# Density, Fermi velocity and mean nearest-neighbour distance of crystals that contain titanium

Here we compare 10 crystals that contain titanium by their density, Fermi velocity and mean nearest-neighbour distance. All values come from calculations with r2SCAN in GPAW.

```
crystal     structure  density (g/cm³)  mean Fermi velocity (×10⁵ m/s)  mean nearest-neighbour distance (Å)
TiTaCu2       Heusler           10.121                           2.147                                2.667
TiWC2            Pmm2            9.998                           2.845                                2.172
HfTiC             R3m            8.929                           3.240                                2.172
TiMo             C2/m            7.374                           3.572                                2.603
TiMo             Cmme            7.347                           3.025                                2.671
ZrTiGe2         P-6m2            6.266                           3.943                                2.636
TiVCN             R3m            5.563                           4.314                                2.087
TiN         rock salt            5.392                           7.292                                2.120
Ti2Ni    antifluorite            5.206                           2.033                                2.520
TiAl3            Cmmm            3.349                           4.958                                2.735
```

We find no clear pattern between the mean nearest-neighbour distance and the Fermi velocity in these crystals. Of all entries, TiAl3 has the largest mean nearest-neighbour distance, at 2.735 Å, and TiVCN the smallest mean nearest-neighbour distance, at 2.087 Å.